The table below lists the density of states near the Fermi level and change in volume per atom of 14 point defects in crystals that contain rhodium, and every value in it was calculated with PBEsol in VASP.

| crystal | crystal structure | defect | DOS within 0.4 eV of the Fermi level (states/eV per atom) | change in volume (%) |
|---|---|---|---|---|
| BaRh2As2 | I4/mmm | Al-doped, cell of 25 atoms | 0.59 | 0.307 |
| Cu4AgRh3 | P3m1 | 25% Mn | 0.84 | -1.420 |
| CuRh2Se4 | spinel | 12.5% As | 0.35 | -1.209 |
| PtRh | R-3m | 25% Ni | 1.49 | -3.475 |
| Rh3Pb2S2 | R-3m | N-doped, cell of 28 atoms | 0.47 | -1.706 |
| Li4RhH4 | I4/m | Ni-doped, cell of 36 atoms | 0.14 | -1.607 |
| RhIr3O8 | Cmmm | P-doped, cell of 24 atoms | 0.47 | 4.328 |
| TiRh2W | P4/mmm | 12.5% Mo | 0.86 | -0.189 |
| Al4RhRu3 | Im-3m | Cu-doped, cell of 32 atoms | 0.65 | -0.137 |
| Rh3Pb2Se2 | R-3m | As-doped, cell of 28 atoms | 0.51 | -1.259 |
| Ti2Al2RhRu3 | P4/mmm | Mn-doped, cell of 32 atoms | 0.48 | -0.855 |
| Al4Ni3Rh | P4/mmm | Cu-doped, cell of 32 atoms | 0.45 | 0.559 |
| Rh3Ru7 | P3m1 | 11.1% Fe | 0.94 | -0.575 |
| TiCo3Rh3Mo | P4mm | Ru-doped, cell of 32 atoms | 0.88 | 0.966 |

The density of states near the Fermi level and the change in volume per atom do not seem to follow each other in any clear way for the crystals listed. Of all the crystals listed, P-doped RhIr3O8 has the largest change in volume per atom (4.328 %) and PtRh with 25% Ni the smallest (-3.475 %).